Here are the calculated densities of states near the Fermi level of 12 crystals of space group R-3m. Method: r2SCAN+rVV10, run in VASP. The structures were relaxed beforehand with r2SCAN+D3(BJ). The column with mean atomic mass needs no calculation. The formula fixes it.

| crystal | DOS within 0.2 eV of the Fermi level (states/eV per atom) | mean atomic mass (u) |
|---|---|---|
| NbS2 | 0.6 | 52.3 |
| Bi3Se4 | 0.4 | 134.7 |
| Ti2PTe2 | 0.4 | 76.4 |
| Al2GeTe4 | 0.4 | 91.0 |
| YCl | 1.8 | 62.2 |
| In2Te3 | 0.2 | 122.5 |
| ZrTe2 | 0.3 | 115.5 |
| Sc2GeTe4 | 0.7 | 96.1 |
| TaS2 | 0.5 | 81.7 |
| Ga2GeTe4 | 0.4 | 103.2 |
| CuO2 | 0.9 | 31.8 |
| TaSe2 | 0.5 | 113.0 |

Where the density of states near the Fermi level is higher, the mean atomic mass is usually lower. Compare Sc2GeTe4 and Ti2PTe2. Sc2GeTe4 has a higher density of states near the Fermi level (0.7 states/eV per atom, against 0.4 states/eV per atom for Ti2PTe2), but a higher mean atomic mass (96.1 u, against 76.4 u).